Elastic constant C33 and longitudinal speed of sound, computed for crystals of four elements

Values of elastic constant C33 and longitudinal speed of sound for 16 crystals of four elements are given below. They were computed with MACE 0.3.16 using MACE-MPA-0. Mean atomic mass is derived from the formula, not from the calculations.

\begin{tabular}{lrrr}
\hline
crystal & C33 (GPa) & longitudinal speed of sound (km/s) & mean atomic mass (u) \\
\hline
SnPb4Se2S3 (I4/mmm) & 105 & 3.287 & 120.16 \\
BeCdSn2As4 (I-42m) & 71 & 4.054 & 82.32 \\
CuGe3TeSe3 (P4/mmm) & 145 & 4.128 & 80.74 \\
BaHf2SnO6 (P4/mmm) & 315 & 5.785 & 70.90 \\
Mn2Fe3Ni4Pt (P4mm) & 233 & 5.017 & 70.73 \\
NiRu2Si2Ge (P4/mmm) & 331 & 6.054 & 64.94 \\
Al4GaSb2As3 (I-4m2) & 91 & 4.984 & 64.59 \\
TaNb3C2N2 (R-3m) & 434 & 7.185 & 63.96 \\
Ba4Zr5PbO15 (P4/mmm) & 286 & 6.442 & 58.10 \\
Cs2NbSbO6 (P4/mmm) & 251 & 6.134 & 57.65 \\
RbLaSn2O6 (P4/mmm) & 277 & 6.182 & 55.78 \\
CoNi2IrSi8 (R-3m) & 277 & 6.353 & 49.43 \\
Sr3Ti2NbO9 (P4/mmm) & 313 & 7.627 & 39.70 \\
AlGaCu2O4 (P-3m1) & 445 & 6.562 & 35.97 \\
Sc3AlInN5 (R3m) & 378 & 8.354 & 34.67 \\
TiV2Si2C5 (R3m) & 246 & 8.817 & 26.60 \\
\hline
\end{tabular}

Elastic constant C33: maximum 445 GPa for AlGaCu2O4, minimum 71 GPa for BeCdSn2As4. Longitudinal speed of sound and elastic constant C33 tend to rise together across the table. TiV2Si2C5 and NiRu2Si2Ge do not follow this tendency. The longitudinal speed of sound of TiV2Si2C5 is higher (8.817 km/s vs. 6.054 km/s), yet its elastic constant C33 is lower than that of NiRu2Si2Ge (246 GPa vs. 331 GPa). Likewise, CoNi2IrSi8 (longitudinal speed of sound 6.353 km/s, elastic constant C33 277 GPa) and BaHf2SnO6 (longitudinal speed of sound 5.785 km/s, elastic constant C33 315 GPa) do not follow the tendency: CoNi2IrSi8 has the higher longitudinal speed of sound, but its elastic constant C33 is lower. Ba4Zr5PbO15 and AlGaCu2O4 have nearly the same longitudinal speed of sound (6.442 km/s and 6.562 km/s) but clearly different elastic constant C33 (286 GPa and 445 GPa).